## Ionisation energy, electron affinity, band gap and surface energy of films that contain oxygen

Calculations with PBE+D3(BJ) in SIESTA 5.4.2 gave the ionisation energy, electron affinity, band gap and surface energy of the 9 films that contain oxygen listed here.

```
crystal         crystal structure    film  ionisation energy (eV)  electron affinity (eV)  band gap (eV)  surface energy (J/m²)
Li2SO4(001)                P2_1/c   8.0 Å                    7.13                     1.3          5.854                    0.5
BaBiBrO2(100)                I4mm   4.1 Å                    5.35                     2.8          2.522                    0.6
KCaCO3F(11-20)              P-6m2  10.2 Å                    5.56                     1.2          4.389                    0.7
Ag2O(111)                   Pn-3m   5.6 Å                    5.23                     4.6          0.669                    0.8
La2O3(0001)                 P-3m1   5.9 Å                    5.51                     1.4          4.067                    1.1
Ba2LaSbO6(010)               C2/m   6.1 Å                    4.23                     2.0          2.270                    1.4
RbAlO2(010)                Pna2_1   4.0 Å                    4.05                     1.8          2.286                    1.4
Li2O(110)            antifluorite  14.7 Å                    4.87                     1.0          3.833                    1.6
GaInO3(10-11)                 R-3   8.6 Å                    6.16                     5.2          0.956                    1.9
```

Crystals with a larger band gap mostly had a smaller electron affinity. Li2SO4(001) and Li2O(110) did not follow this tendency. Li2SO4(001) had the larger band gap of the two (5.854 eV against 3.833 eV), but its electron affinity of 1.3 eV was larger than the 1.0 eV of Li2O(110). The calculated band gap was largest for Li2SO4(001) (5.854 eV) and smallest for Ag2O(111) (0.669 eV).